# Crystals that contain tungsten: elastic constant C33 and formation energy

This screening covers 11 crystals that contain tungsten. For each crystal, the elastic constant C33 and formation energy were computed at the SevenNet-0 level using SevenNet.

| crystal | structure | C33 (GPa) | formation energy (eV/atom) |
|---|---|---|---|
| CrW2MoN4 | P3m1 | 735.70 | -0.386 |
| VWN2 | P-3m1 | 697.93 | -0.720 |
| Ti2CrWN4 | P-3m1 | 587.30 | -0.981 |
| Al2WMo5 | P-4m2 | 427.89 | -0.251 |
| Co2NiW3 | P-3m1 | 406.12 | 0.011 |
| Ta3Cr2WC6 | P3 | 390.09 | 0.041 |
| AlCo2W | P4/mmm | 328.15 | -0.215 |
| CoPtW8Si2 | P422 | 322.17 | -0.131 |
| WSiC2 | P-4m2 | 284.74 | 0.217 |
| Nb4WMo5 | P4/mmm | 276.18 | -0.178 |
| MnZnAl9W | P-6m2 | 106.63 | -0.127 |

There is an inverse tendency between formation energy and elastic constant C33. Crystals with a higher formation energy mostly show a lower elastic constant C33. Compare Ta3Cr2WC6 with Nb4WMo5. The formation energy is 0.041 eV/atom for Ta3Cr2WC6 and -0.178 eV/atom for Nb4WMo5. The elastic constant C33, however, is 390.09 GPa for Ta3Cr2WC6 and 276.18 GPa for Nb4WMo5, so that of Ta3Cr2WC6 is higher. The tendency also fails for CrW2MoN4 compared with Ti2CrWN4. The formation energy is -0.386 eV/atom for CrW2MoN4 and -0.981 eV/atom for Ti2CrWN4, so CrW2MoN4 has the higher formation energy. The elastic constant C33 is 735.70 GPa for CrW2MoN4 and 587.30 GPa for Ti2CrWN4, so that of CrW2MoN4 is higher.